The volume per atom, minimum direct gap and density of 14 crystals of space group Pm were computed with PBE+D3(BJ). VASP was used for all runs, and the table shows the results.

| crystal | volume per atom (Å³) | minimum direct gap (eV) | density (g/cm³) |
|---|---|---|---|
| TaNb2VO10 | 12.336 | 2.10 | 5.555 |
| Li2TeH2O | 12.683 | 0.69 | 3.480 |
| MgZn2Sn3O6 | 15.655 | 1.60 | 5.367 |
| WSeS | 18.642 | 1.16 | 8.755 |
| WMo3Se5S3 | 18.893 | 1.09 | 7.051 |
| Mo4TeSe4S3 | 19.267 | 1.10 | 6.632 |
| Sn2Se3S | 24.811 | 0.71 | 5.649 |
| Cd3HgS4 | 25.376 | 0.70 | 5.448 |
| Ga8Te3Se3S2 | 25.785 | 0.53 | 4.997 |
| ScNbP2I2 | 26.771 | 0.77 | 4.689 |
| Ga2In2TeSe3 | 28.209 | 0.27 | 5.398 |
| ScSb3Te5Se | 30.053 | 0.49 | 6.228 |
| In4TeSe2S | 30.293 | 0.36 | 5.323 |
| In8Te2Se5S | 30.736 | 0.28 | 5.405 |

In general, a larger minimum direct gap goes with a smaller volume per atom. Compare Mo4TeSe4S3 with Li2TeH2O. The minimum direct gap is 1.10 eV for Mo4TeSe4S3 and 0.69 eV for Li2TeH2O. The volume per atom is 19.267 Å³ for Mo4TeSe4S3 and 12.683 Å³ for Li2TeH2O, so it is larger for the crystal with the larger minimum direct gap.

With almost equal minimum direct gaps (0.69 eV and 0.70 eV), Li2TeH2O and Cd3HgS4 still differ clearly in volume per atom: 12.683 Å³ against 25.376 Å³. Of the crystals in the table, 3 contain oxygen. They average 13.558 Å³ in volume per atom. The remaining crystals average 25.349 Å³.